So we have 7 crystals that contain potassium. For each, the table shows the effective electron mass, effective hole mass and minimum direct gap, calculated with WC. The code was FLEUR MaX-R8.1. Before these runs, the structures had already been relaxed, using r2SCAN.

```
crystal         structure  electron mass (mₑ)  hole mass (mₑ)  minimum direct gap (eV)
KGeI3    cubic perovskite               0.075            0.04                      0.4
KSnP               P6_3mc               0.131            0.40                      0.8
K3TeF               Pm-3m               0.267            0.67                      2.4
K3SeF               Pm-3m               0.289            0.82                      2.3
K3SF                Pm-3m               0.328            0.98                      2.4
K3BrO               Pm-3m               0.354            1.26                      1.0
K3I2Cl              P-3m1               0.364            1.20                      3.8
```

Put the effective electron mass next to the minimum direct gap. Mostly, when one goes up, so does the other. The trend isn't perfect. Compare K3BrO with K3TeF. Effective electron mass: 0.354 mₑ and 0.267 mₑ. Minimum direct gap: 1.0 eV and 2.4 eV. So K3BrO has the larger effective electron mass, but its minimum direct gap is smaller. The minimum direct gap runs from 0.4 eV for KGeI3 up to 3.8 eV for K3I2Cl. Take K3SF 2.4 eV, K3SeF 2.3 eV, K3TeF 2.4 eV. One element swaps for the next one down the group. The minimum direct gap has no steady trend.